For 13 point defects in crystals that contain hydrogen, the maximum gap near the Fermi level, distance to the site's neighbours and change in volume per atom were calculated with PBE using VASP. The values are given below.

```json
[
  {"crystal": "BaTiH2Se2", "crystal structure": "Pmm2", "defect": "Cl-doped, cell of 24 atoms", "max. gap near the Fermi level (eV)": 0.7, "mean distance to neighbours (Å)": 2.946, "change in volume (%)": 0.4},
  {"crystal": "SrMg2FeH8", "crystal structure": "P-3m1", "defect": "Bi-doped, cell of 36 atoms", "max. gap near the Fermi level (eV)": 0.9, "mean distance to neighbours (Å)": 2.383, "change in volume (%)": 5.0},
  {"crystal": "LiH2N", "crystal structure": "Fddd", "defect": "12.5% Si", "max. gap near the Fermi level (eV)": 0.9, "mean distance to neighbours (Å)": 1.526, "change in volume (%)": 11.5},
  {"crystal": "BaNaPdH3", "crystal structure": "P6_3/mmc", "defect": "Li-doped, cell of 36 atoms", "max. gap near the Fermi level (eV)": 1.4, "mean distance to neighbours (Å)": 2.183, "change in volume (%)": -1.8},
  {"crystal": "Sc2H3F3", "crystal structure": "R32", "defect": "S-doped, cell of 32 atoms", "max. gap near the Fermi level (eV)": 1.4, "mean distance to neighbours (Å)": 2.183, "change in volume (%)": -9.8},
  {"crystal": "ZnSiH6", "crystal structure": "Imma", "defect": "F-doped, cell of 32 atoms", "max. gap near the Fermi level (eV)": 1.5, "mean distance to neighbours (Å)": 1.715, "change in volume (%)": 1.3},
  {"crystal": "Li4ZnH3N3", "crystal structure": "Imm2", "defect": "Ga-doped, cell of 44 atoms", "max. gap near the Fermi level (eV)": 1.7, "mean distance to neighbours (Å)": 2.024, "change in volume (%)": 2.9},
  {"crystal": "CsAlH4", "crystal structure": "Pnma", "defect": "Co-doped, cell of 24 atoms", "max. gap near the Fermi level (eV)": 2.3, "mean distance to neighbours (Å)": 1.543, "change in volume (%)": -16.6},
  {"crystal": "Li4H3BrO3", "crystal structure": "P2_1/m", "defect": "12.5% Co", "max. gap near the Fermi level (eV)": 2.4, "mean distance to neighbours (Å)": 2.148, "change in volume (%)": -0.1},
  {"crystal": "RbKH2", "crystal structure": "R-3m", "defect": "Ba-doped, cell of 28 atoms", "max. gap near the Fermi level (eV)": 2.7, "mean distance to neighbours (Å)": 2.772, "change in volume (%)": 1.2},
  {"crystal": "SrCaH4", "crystal structure": "Pmn2_1", "defect": "6.25% O", "max. gap near the Fermi level (eV)": 2.8, "mean distance to neighbours (Å)": 2.385, "change in volume (%)": -1.3},
  {"crystal": "Na2HCl", "crystal structure": "C2/m", "defect": "Se-doped, +0.5% biaxial strain in the (10-10) plane, cell of 36 atoms", "max. gap near the Fermi level (eV)": 3.3, "mean distance to neighbours (Å)": 2.900, "change in volume (%)": 1.5},
  {"crystal": "CaH2CClO3", "crystal structure": "C2/m", "defect": "Br-doped, cell of 32 atoms", "max. gap near the Fermi level (eV)": 3.4, "mean distance to neighbours (Å)": 2.210, "change in volume (%)": 1.4}
]
```

The smallest distance to the site's neighbours is obtained for LiH2N with 12.5% Si (1.526 Å) and the largest distance to the site's neighbours for Cl-doped BaTiH2Se2 (2.946 Å). No clear relation between maximum gap near the Fermi level and distance to the site's neighbours is seen in this table. A mean distance to the site's neighbours of 1.899 Å is obtained for the 3 crystals that contain lithium, compared with 2.322 Å for the others.